Minimum direct gaps: crystals of four elements

This table holds calculated minimum direct gaps for 11 crystals of four elements. The method is revPBE, and the program is VASP. All structures were first relaxed with PBEsol. The calculations here then started from them. The mean atomic mass is not a calculated result. It follows from the formula.

\begin{tabular}{lrr}
\hline
crystal & minimum direct gap (eV) & mean atomic mass (u) \\
\hline
BaSrHf2O6 (P4/mmm) & 3.990 & 67.8 \\
SrHf2SnO6 (P4/mmm) & 3.058 & 65.9 \\
KAuRe2O8 (I-4) & 1.422 & 61.4 \\
HfZn2PbO6 (R3) & 1.618 & 61.2 \\
HfZn2SnO6 (R3) & 2.797 & 52.4 \\
YNbSN2 (P-6m2) & 0.518 & 48.4 \\
KYNiO3 (Imm2) & 0.330 & 39.1 \\
ZrSiGe2O8 (Cmm2) & 2.349 & 32.7 \\
Ga2SiGeO7 (Cm) & 3.277 & 32.0 \\
ScAl2SbO6 (R3) & 2.847 & 31.7 \\
CaLi2SiO4 (I-42m) & 6.124 & 18.3 \\
\hline
\end{tabular}

The minimum direct gap and the mean atomic mass vary here without any clear connection.